Density and volume per atom across crystals that contain sodium

The table lists the density and volume per atom of 12 crystals that contain sodium, calculated with MACE-MPA-0 in MACE. We obtain the mean atomic mass from the formula, not from the calculations.

| crystal | density (g/cm³) | volume per atom (Å³) | mean atomic mass (u) |
|---|---|---|---|
| Na2LiN3O6 (Imm2) | 2.05 | 12.90 | 15.9 |
| Na3Cu3P2 (Pmmm) | 2.90 | 22.98 | 40.2 |
| NaLi2S3 (Amm2) | 1.89 | 19.52 | 22.2 |
| Na2CdSiO4 (C222_1) | 3.51 | 14.80 | 31.3 |
| Na2TeH2O (Pm) | 2.84 | 18.70 | 31.9 |
| NaScSe2 (R-3m) | 3.98 | 23.54 | 56.5 |
| Na2TiO3 (C2/c) | 3.44 | 11.42 | 23.6 |
| NaNiF3 (Cmcm) | 3.92 | 11.74 | 27.7 |
| Na2Ti2Sb2O (I4/mmm) | 4.65 | 20.45 | 57.3 |
| Na2Ag2BrCl3 (Pmm2) | 3.91 | 23.77 | 56.0 |
| Na6CdSn2 (C2/m) | 3.04 | 29.64 | 54.2 |
| Ba2Na3LaO6 (P4/mmm) | 4.42 | 18.11 | 48.2 |

Of all entries, Na6CdSn2 reaches the largest volume per atom (29.64 Å³), while Na2TiO3 stays at the smallest (11.42 Å³). Crystals with a higher mean atomic mass mostly have a larger volume per atom as well. Na2CdSiO4 and NaLi2S3 go against this tendency: Na2CdSiO4 has the higher mean atomic mass (31.3 u against 22.2 u), yet its volume per atom is smaller (14.80 Å³ against 19.52 Å³). Likewise, Na2Ti2Sb2O shows a higher mean atomic mass than Na6CdSn2 (57.3 u versus 54.2 u) and still has a volume per atom (20.45 Å³) that is smaller than that of Na6CdSn2 (29.64 Å³).